Crystals of space group Pnma that contain sulfur and their calculated band gap and mean nearest-neighbour distance

The table below collects the band gap and mean nearest-neighbour distance of 11 crystals of space group Pnma that contain sulfur, all of which were calculated at the r2SCAN level with VASP 6.6.1.

| crystal | band gap (eV) | mean nearest-neighbour distance (Å) |
|---|---|---|
| TlSbS3 | 0.0 | 2.607 |
| CuAsS | 0.0 | 2.270 |
| AuAsS | 0.0 | 2.305 |
| ZnAsS | 0.0 | 2.322 |
| VS | 0.0 | 2.323 |
| ZnBiS | 0.0 | 2.480 |
| ZnSbS | 0.0 | 2.440 |
| CuAgS | 0.7 | 2.319 |
| BaHfS3 | 1.6 | 2.650 |
| Ba2CdS3 | 2.6 | 2.757 |
| Na2S | 2.9 | 2.759 |

- Of the crystals in the table, Na2S has the largest mean nearest-neighbour distance, at 2.759 Å, while CuAsS has the smallest, at 2.270 Å.
- The data suggest that the band gap is generally larger in crystals whose mean nearest-neighbour distance is larger.
- One departure from the trend concerns TlSbS3 and CuAgS. Although the mean nearest-neighbour distance of TlSbS3 is larger, at 2.607 Å compared with 2.319 Å, its band gap is smaller, 0.0 eV against 0.7 eV.
- Replacing one element by the next heavier member of its group, as in ZnAsS 2.322 Å, ZnSbS 2.440 Å, ZnBiS 2.480 Å, raises the mean nearest-neighbour distance each time.